Mean nearest-neighbour distance and maximum atomic spin moment of sheets that contain arsenic

I calculated the mean nearest-neighbour distance and maximum atomic spin moment of 6 sheets that contain arsenic with PBEsol in VASP 6.6.1, and the table below lists the results.

```
crystal    mean nearest-neighbour distance (Å)  max. spin moment of an atom (μB)
Mn2AsPO6                                 1.735                             4.404
Mn2AsPS6                                 2.184                             1.975
Mn2AsPSe6                                2.381                             3.642
Fe2AsI                                   2.469                             2.302
Mn2AsPTe6                                2.525                             2.138
VSbAs2Cl2                                2.627                             1.583
```

As a rule, a larger mean nearest-neighbour distance goes with a smaller maximum atomic spin moment in this table. An exception I find is Fe2AsI, whose mean nearest-neighbour distance (2.469 Å) is larger than that of Mn2AsPS6 (2.184 Å) while its maximum atomic spin moment (2.302 μB) is larger than that of Mn2AsPS6 (1.975 μB). In this set the maximum atomic spin moment is smallest for VSbAs2Cl2 (1.583 μB) and largest for Mn2AsPO6 (4.404 μB).